Band gap and maximum atomic spin moment for crystals that contain hafnium

Listed here are 6 crystals that contain hafnium with their band gap and maximum atomic spin moment. All values were calculated with LDA+U in GPAW. Structural relaxation preceded the calculations and was done with r2SCAN.

```
crystal,band gap (eV),max. spin moment of an atom (μB)
HfVO4 (Cmmm),1.6,1.03
Hf2NbVO8 (Cmm2),1.6,1.82
HfVO4 (Pmc2_1),1.4,1.03
HfTiV2O8 (Pm),1.3,1.03
Hf2TiVO8 (Pmm2),0.9,1.00
Sr3HfMn2O9 (P4/mmm),0.0,3.14
```

Between maximum atomic spin moment and band gap, the table shows no evident trend.